Survey of maximum zone-centre phonon frequency without LO shift and density across crystals of space group P3m1 that contain oxygen

The 14 crystals of space group P3m1 that contain oxygen considered here were each calculated with PET-OMat-S, using UPET, and their maximum zone-centre phonon frequency without LO shift and density are collected in the table.

\begin{tabular}{lrr}
\hline
crystal & max. phonon at Γ, no LO shift (cm⁻¹) & density (g/cm³) \\
\hline
Ca2MgCdO4 & 614.4 & 3.8 \\
Mg2ZnCdO4 & 604.3 & 4.5 \\
MgZn3O4 & 574.3 & 4.8 \\
MgCu3O4 & 564.3 & 4.9 \\
MgCdSn2O4 & 543.4 & 4.9 \\
Zn3CdO4 & 542.3 & 5.7 \\
Zn3Cd2CuO6 & 538.4 & 5.9 \\
MnZn5O6 & 523.8 & 5.2 \\
Zn3Cd2SnO6 & 521.8 & 5.9 \\
ZnCd2CuO4 & 520.6 & 6.0 \\
MgSnO2 & 517.7 & 4.5 \\
Zn5CuO6 & 515.6 & 5.5 \\
Zn2CdSnO4 & 497.9 & 5.9 \\
Mg2CdHg3O6 & 448.3 & 9.2 \\
\hline
\end{tabular}

Among the crystals in the table, Mg2CdHg3O6 has the highest density, at 9.2 g/cm³, and Ca2MgCdO4 has the lowest density, at 3.8 g/cm³. On the whole, a higher density is accompanied by a lower maximum zone-centre phonon frequency without LO shift. Zn3CdO4 and MgSnO2 go against this tendency. Zn3CdO4 has the higher density of the two (5.7 g/cm³ against 4.5 g/cm³). Yet its maximum zone-centre phonon frequency without LO shift is higher: 542.3 cm⁻¹ against 517.7 cm⁻¹.